Crystals that contain carbon: calculated Drude plasma energy and density of states at the Fermi level

The table below summarises the Drude plasma energy and density of states at the Fermi level of 11 crystals that contain carbon. All values were obtained from PBE calculations performed in Quantum ESPRESSO.

<table>
<tr><th>crystal</th><th>structure</th><th>Drude plasma energy (eV)</th><th>DOS at the Fermi level (states/eV per atom)</th></tr>
<tr><td>TaC</td><td>rock salt</td><td>8.2</td><td>0.32</td></tr>
<tr><td>NbC</td><td>rock salt</td><td>7.4</td><td>0.37</td></tr>
<tr><td>ZrTaC2</td><td>P4/mmm</td><td>6.3</td><td>0.29</td></tr>
<tr><td>TaSiC2</td><td>P-4m2</td><td>4.6</td><td>0.51</td></tr>
<tr><td>NbSiC2</td><td>P-4m2</td><td>4.5</td><td>0.66</td></tr>
<tr><td>ZrVC2</td><td>P4/mmm</td><td>4.5</td><td>0.51</td></tr>
<tr><td>MoC</td><td>WC type</td><td>4.1</td><td>0.21</td></tr>
<tr><td>TiC</td><td>rock salt</td><td>3.6</td><td>0.15</td></tr>
<tr><td>ZrHfC2</td><td>P4/mmm</td><td>3.2</td><td>0.14</td></tr>
<tr><td>ZrC</td><td>rock salt</td><td>3.2</td><td>0.15</td></tr>
<tr><td>WC</td><td>WC type</td><td>3.1</td><td>0.15</td></tr>
</table>

- Of the crystals considered, NbSiC2 has the highest density of states at the Fermi level, at 0.66 states/eV per atom, whereas ZrHfC2 has the lowest, at 0.14 states/eV per atom.
- A higher density of states at the Fermi level is, for the most part, accompanied by a higher Drude plasma energy.
- One exception is NbSiC2 relative to TaC. The density of states at the Fermi level is 0.66 states/eV per atom for NbSiC2 and 0.32 states/eV per atom for TaC, but the Drude plasma energy of NbSiC2, 4.5 eV, is lower than the 8.2 eV of TaC.